The table below lists the electron affinity, ionisation energy and band gap of 9 films with (010) faces, as calculated with PBE in SIESTA.

```
crystal,crystal structure,film,electron affinity (eV),ionisation energy (eV),band gap (eV)
Cd4Se3S(010),Cm,8.7 Å,4.19,5.9,1.8
LiAg3Br4(010),C2/m,8.2 Å,3.65,5.9,2.2
BiSeI(010),Pnma,8.4 Å,3.77,5.7,1.9
Ag2S(010),Cmcm,11.1 Å,3.99,5.5,1.6
Ge2TeS(010),Cm,8.1 Å,3.94,4.9,1.0
Si2Ge(010),Imma,"5.8 Å, H-capped",3.12,4.6,1.4
Mg3ZnO4(010),C2/m,6.0 Å,2.98,4.5,1.5
SiGe(010),Amm2,"9.9 Å, H-capped",3.38,4.5,1.1
SiGe5(010),Imm2,"18.1 Å, H-capped",3.71,4.3,0.6
```

On the whole, where the ionisation energy was higher, the band gap was larger too. This tendency did not hold for Ge2TeS(010) and Mg3ZnO4(010). Although Ge2TeS(010) had the higher ionisation energy (4.9 eV against 4.5 eV), its band gap of 1.0 eV was smaller than the 1.5 eV of Mg3ZnO4(010). Of the crystals in the table, LiAg3Br4(010) had the largest band gap, at 2.2 eV, and SiGe5(010) the smallest, at 0.6 eV. The 4 crystals that contain germanium had a mean band gap of 1.0 eV, compared with 1.8 eV for the others.